The defect formation energy and maximum shift of a host atom of 12 lithium interstitials are listed in the table below. All values were calculated with PBE in VASP 6.6.1.

| crystal | crystal structure | defect | defect formation energy (eV) | max. shift of a host atom (Å) |
|---|---|---|---|---|
| LiTi2O4 | spinel | Li interstitial, cell of 29 atoms | -0.336 | 1.32 |
| Sn3N4 | P6_3/m | Li interstitial, cell of 29 atoms | -1.107 | 0.59 |
| Si3Ge3N8 | R-3m | Li interstitial, cell of 29 atoms | 2.674 | 0.26 |
| SiO2 | Pna2_1 | Li interstitial, cell of 25 atoms | 1.456 | 0.24 |
| Mg2GeO4 | P-3m1 | Li interstitial, cell of 29 atoms | 0.166 | 0.24 |
| GaAl3N4 | Cm | Li interstitial, cell of 33 atoms | 3.253 | 0.16 |
| InN | wurtzite | Li interstitial, cell of 37 atoms | 0.042 | 0.13 |
| Cd4Hg2Se3S3 | P3m1 | Li interstitial, cell of 37 atoms | -1.120 | 0.13 |
| SnO2 | P4_2/mnm | Li interstitial, cell of 25 atoms | -1.119 | 0.12 |
| YHSe | P-6m2 | Li interstitial, cell of 25 atoms | 0.903 | 0.12 |
| Si | diamond | Li interstitial, cell of 33 atoms | 0.299 | 0.08 |
| ZnSe | zinc blende | Li interstitial, cell of 33 atoms | 0.396 | 0.07 |

The highest defect formation energy in the table is found for the Li interstitial in GaAl3N4 (3.253 eV), and the lowest defect formation energy for the Li interstitial in Cd4Hg2Se3S3 (-1.120 eV). A clear correlation between maximum shift of a host atom and defect formation energy is not found in the present data. A mean defect formation energy of 1.476 eV is obtained for the 3 crystals that contain silicon, and one of 0.120 eV for the rest.

Neutral defects are assumed throughout, and atoms added or removed are taken from or given to the pure elements.